Table of bulk modulus, Young's modulus and density for crystals that contain phosphorus

The bulk modulus, Young's modulus and density given below were computed for 13 crystals that contain phosphorus at the SevenNet-l3i5 level, with SevenNet 0.13.0 used for all runs.

```
crystal      structure  bulk modulus (GPa)  Young's modulus (GPa)  density (g/cm³)
Al4SbP3           Amm2               66.24                   86.4             2.93
Al3SbAsP            Cm               61.66                   75.1             3.44
Al3In2As3P2        R3m               62.04                   81.2             4.01
Al2In2As3P        Amm2               58.25                   74.4             4.36
Ga5InSb3P3          Cm               51.85                   70.6             4.95
Rb2Cd8AsP5        P2/m               30.00                   40.0             5.06
CoAgP4          P2_1/c              128.00                   84.8             5.14
InP          rock salt               75.30                   70.7             5.69
MnFeCo2P2       Pmn2_1              132.70                  155.7             7.28
Mn3Ni3SbP2         P-6              150.08                  131.0             7.70
Mo3As2P            R32              163.49                  160.1             8.17
TaNbP2              Cm              202.47                  252.7             8.69
Ta6P5C            P2/m              161.49                  142.1            11.21
```

The lowest density is obtained for Al4SbP3 (2.93 g/cm³) and the highest density for Ta6P5C (11.21 g/cm³). Density and bulk modulus follow each other loosely: the crystals with a higher density are mostly those with a higher bulk modulus. An exception is found for Rb2Cd8AsP5 and Al4SbP3: Rb2Cd8AsP5 has the higher density of the two (5.06 g/cm³ against 2.93 g/cm³), yet its bulk modulus is lower (30.00 GPa against 66.24 GPa).